Calculated minimum direct gaps of crystals that contain tellurium

The table lists the minimum direct gaps of 11 crystals that contain tellurium, calculated with LDA in GPAW. Structures had been relaxed with HSE06 before these calculations. Mean atomic masses follow from the formulas, not from the calculations.

<table>
<tr><th>crystal</th><th>structure</th><th>minimum direct gap (eV)</th><th>mean atomic mass (u)</th></tr>
<tr><td>VAg3Te4</td><td>P-43m</td><td>0.475</td><td>110.62</td></tr>
<tr><td>TeO2</td><td>P4_12_12</td><td>2.891</td><td>53.20</td></tr>
<tr><td>GaCuTe2</td><td>I-42d</td><td>0.205</td><td>97.12</td></tr>
<tr><td>AlCuTe2</td><td>I-42d</td><td>0.938</td><td>86.43</td></tr>
<tr><td>Ge3PbTe4</td><td>R3m</td><td>0.702</td><td>116.94</td></tr>
<tr><td>ZnTe</td><td>P6_422</td><td>0.209</td><td>96.49</td></tr>
<tr><td>Na3VTe4</td><td>P-43m</td><td>1.089</td><td>78.79</td></tr>
<tr><td>TeO2</td><td>P2_12_12_1</td><td>3.266</td><td>53.20</td></tr>
<tr><td>SrGeTeO6</td><td>P312</td><td>3.428</td><td>42.65</td></tr>
<tr><td>Ge2Bi2Te5</td><td>Cm</td><td>0.354</td><td>133.47</td></tr>
<tr><td>Zn2BeTeSe2</td><td>P3m1</td><td>1.122</td><td>70.89</td></tr>
</table>

Of these crystals, SrGeTeO6 has the largest minimum direct gap, at 3.428 eV, and GaCuTe2 the smallest minimum direct gap, at 0.205 eV. Where the minimum direct gap is larger, the mean atomic mass is mostly lower. The tendency fails for Ge3PbTe4 compared with ZnTe: minimum direct gap 0.702 eV against 0.209 eV, yet mean atomic mass 116.94 u against 96.49 u, so its mean atomic mass is higher despite its larger minimum direct gap. Mean minimum direct gap: 3.195 eV for the 3 crystals that contain oxygen, 0.637 eV for the rest.